The table below lists longitudinal speed of sound, shear modulus, transverse speed of sound and formation energy for 9 crystals that contain mercury. All values were calculated with PET-OMAD-S in UPET 0.3.1.

```
crystal        structure  longitudinal speed of sound (km/s)  shear modulus (GPa)  transverse speed of sound (km/s)  formation energy (eV/atom)
Hg2BiSbAs2            Pc                                1.89                 9.14                              1.00                        0.07
AlGaCu10Hg4         Cmmm                                3.70                27.90                              1.56                        0.00
Y3Mg3Ag2Hg          Amm2                                3.63                19.66                              1.79                       -0.19
Cu2HgPbSeS3           P1                                3.54                16.14                              1.56                       -0.22
Cd3Hg3TeSe2S3       P31m                                3.26                13.73                              1.44                       -0.34
Cd4HgTe3Se2         Imm2                                3.18                13.92                              1.50                       -0.39
ZnHgSnSeS3            P1                                3.15                17.29                              1.79                       -0.42
Zn2HgTeSe2          P3m1                                3.49                20.00                              1.75                       -0.42
Al3InHg2Se8           C2                                3.24                19.31                              1.85                       -0.61
```

The shear modulus of AlGaCu10Hg4 is the highest here, 27.90 GPa. The shear modulus of Hg2BiSbAs2 is the lowest, 9.14 GPa. Crystals with a higher longitudinal speed of sound mostly have a higher shear modulus as well. It is a tendency, not a strict rule.

Compare Cd3Hg3TeSe2S3 with ZnHgSnSeS3. Cd3Hg3TeSe2S3 has the higher longitudinal speed of sound of the two, 3.26 km/s against 3.15 km/s. Its shear modulus is still lower, 13.73 GPa against 17.29 GPa. Similar longitudinal speed of sound doesn't mean similar shear modulus here. AlGaCu10Hg4 and Y3Mg3Ag2Hg have 3.70 km/s and 3.63 km/s for the first, and 27.90 GPa and 19.66 GPa for the second.